Density of states near the Fermi level and lattice parameter a in a set of crystals of the CsCl type

Below are the density of states near the Fermi level and lattice parameter a of 11 crystals of the CsCl type. All values were calculated with SCAN in GPAW.

| crystal | DOS within 0.2 eV of the Fermi level (states/eV per atom) | a (Å) |
|---|---|---|
| AlNi | 0.40 | 2.8514 |
| VMn | 0.24 | 2.8587 |
| GaNi | 0.41 | 2.8655 |
| MnRh | 0.79 | 3.0228 |
| InNi | 0.43 | 3.0981 |
| AlAg | 0.41 | 3.1741 |
| InIr | 0.56 | 3.2022 |
| MgAu | 0.26 | 3.2438 |
| CdAu | 0.24 | 3.3331 |
| ScAl | 0.38 | 3.3642 |
| SiPb | 0.57 | 3.5945 |

For these crystals, knowing the lattice parameter a says little about the density of states near the Fermi level. Each step down the group in the series AlNi 0.40 states/eV per atom, GaNi 0.41 states/eV per atom, InNi 0.43 states/eV per atom leads to a higher density of states near the Fermi level.